### Crystals of space group P2/m: shear modulus and lattice parameter b

Calculated values (SevenNet-l3i5+D3(BJ), SevenNet 0.13.0) of the shear modulus and lattice parameter b are listed for 13 crystals of space group P2/m. No calculation is needed for the mean atomic mass, which follows from the formula.

```
crystal    shear modulus (GPa)  mean atomic mass (u)  b (Å)
Bi4Se3S3                 15.39                116.90  4.078
Sc5InN6                 126.55                 35.30  3.194
Si3GeO8                 173.79                 23.74  2.737
SiGeSn2O8               112.05                 38.84  3.020
AlInCu2O4                52.82                 41.61  3.057
Sc5AlN6                 137.63                 27.98  3.123
RbY2AgF8                 24.65                 43.59  3.999
YSc5N6                  138.26                 33.14  3.216
Cd4SiGeO8                54.56                 48.45  2.993
GeSn3O8                  90.95                 46.40  3.159
Sc5GaN6                 127.56                 31.55  3.146
BiSbTe3                  16.09                142.71  4.324
TaSbO5                   64.77                 54.67  3.846
```

Crystals with a higher shear modulus mostly have a lower mean atomic mass. An exception: the shear modulus of TaSbO5 is higher than that of RbY2AgF8 (64.77 GPa against 24.65 GPa), but its mean atomic mass is higher (54.67 u against 43.59 u). For the 4 crystals that contain nitrogen, the shear modulus averages 132.50 GPa. For the remaining crystals it averages 67.23 GPa.

The calculations say nothing about whether every one of these crystals can be made. Some have only been described on paper.